Listed below are 9 crystals of space group R-3m with their elastic constant C11, elastic constant C13, elastic constant C44 and elastic constant C33, as obtained from r2SCAN+rVV10 calculations in the unnamed plane-wave code.

| crystal | C11 (GPa) | C13 (GPa) | C44 (GPa) | C33 (GPa) |
|---|---|---|---|---|
| MnCl2 | 69.52 | 10 | 6.50 | 26.10 |
| CdCl2 | 59.97 | 12 | 7.35 | 24.32 |
| CoCl2 | 82.49 | 10 | 6.86 | 29.61 |
| Sc2Te2Se | 88.55 | 12 | 14.54 | 44.73 |
| BaHgO2 | 64.18 | 49 | 2.24 | 147.04 |
| Mg3ZnO4 | 347.54 | 84 | 97.70 | 361.50 |
| InAgO2 | 186.25 | 92 | 7.77 | 336.42 |
| As2Te2Se | 106.13 | 18 | 15.76 | 36.15 |
| ZnCl2 | 85.66 | 9 | 6.55 | 28.19 |

The elastic constant C44 ranges from 2.24 GPa for BaHgO2 to 97.70 GPa for Mg3ZnO4. For most crystals in the table, a higher elastic constant C11 is accompanied by a higher elastic constant C44. One deviation is found for MnCl2 and CdCl2. The elastic constant C11 is 69.52 GPa for MnCl2 and 59.97 GPa for CdCl2, while the elastic constant C44 is 6.50 GPa and 7.35 GPa, so the elastic constant C44 of MnCl2 is lower despite its higher elastic constant C11. The 3 crystals that contain oxygen have a mean elastic constant C44 of 35.90 GPa, the remaining ones a mean of 9.59 GPa.